### A table of elastic constant C13, band gap, elastic constant C11 and shear modulus for crystals that contain magnesium

The elastic constant C13, band gap, elastic constant C11 and shear modulus of 10 crystals that contain magnesium were calculated with PBE in VASP, and the results are collected in the following table. Whether every crystal in the list can be made is not something these calculations reveal, and some of them exist only on paper.

| crystal | C13 (GPa) | band gap (eV) | C11 (GPa) | shear modulus (GPa) |
|---|---|---|---|---|
| Rb2Mg2BiSb (P4mm) | 10.6 | 0.66 | 45.5 | 12.28 |
| Mg3Cd3Se5S (P3m1) | 32.4 | 1.12 | 68.5 | 15.51 |
| Mg2GeO4 (P-3m1) | 55.0 | 3.33 | 160.8 | 59.10 |
| MgCd3Te4 (P3m1) | 22.6 | 0.90 | 52.8 | 12.61 |
| SrMg2Sb2 (P-3m1) | 20.2 | 0.98 | 74.8 | 25.48 |
| BaMgSe2 (R-3m) | 30.9 | 1.78 | 65.8 | 20.31 |
| Mg4Te3Se (P3m1) | 24.9 | 1.95 | 54.2 | 12.69 |
| Mg4ZnSe5 (I4/m) | 37.0 | 0.97 | 113.9 | 40.26 |
| MgZn2HgO4 (P3m1) | 83.4 | 0.00 | 143.5 | 29.15 |
| MgPb2Se2S (P-3m1) | 38.8 | 0.61 | 84.3 | 27.62 |

- The elastic constant C13 ranges from 10.6 GPa for Rb2Mg2BiSb up to 83.4 GPa for MgZn2HgO4.
- As a rule, though not without exceptions, a higher elastic constant C11 goes together with a higher elastic constant C13 in this table.
- A case that runs against it is SrMg2Sb2, whose elastic constant C11 of 74.8 GPa exceeds the 65.8 GPa of BaMgSe2, while its elastic constant C13 of 20.2 GPa is lower than the value for BaMgSe2, 30.9 GPa.